# The densities of states near the Fermi level of selected crystals that contain selenium, as calculated

What follows is a table of densities of states near the Fermi level for 10 crystals that contain selenium, computed with VASP 6.6.1 at the SCAN level. The crystal structures used here had already been relaxed with r2SCAN+rVV10 before these calculations were run. Unlike the other columns, the mean atomic mass is not calculated in these runs. It is derived from the formula alone.

| crystal | DOS within 0.2 eV of the Fermi level (states/eV per atom) | mean atomic mass (u) |
|---|---|---|
| Co2P2Se3S3 (R3) | 0.15 | 51 |
| ZnGeSe2 (P4mm) | 0.19 | 74 |
| Cd2TeSe (P4/nmm) | 0.24 | 108 |
| HfWTe2Se2 (P3m1) | 0.26 | 129 |
| Hf2TaSe4S2 (P3m1) | 0.29 | 102 |
| CdPbSe2 (P-6m2) | 0.31 | 119 |
| Ti2TaSe6 (C2/m) | 0.41 | 83 |
| ZrCrSe4 (P2/m) | 0.41 | 77 |
| Ti2WSe6 (C2/m) | 0.51 | 84 |
| Ti2MoSe6 (C2/m) | 0.55 | 74 |

The densities of states near the Fermi level do not follow the mean atomic masses in any clear way across this set. Of all entries, Ti2MoSe6 has the highest density of states near the Fermi level, at 0.55 states/eV per atom, while Co2P2Se3S3 has the lowest density of states near the Fermi level, at 0.15 states/eV per atom. For the 3 crystals that contain titanium, the mean density of states near the Fermi level comes to 0.49 states/eV per atom, against 0.26 states/eV per atom for the other entries.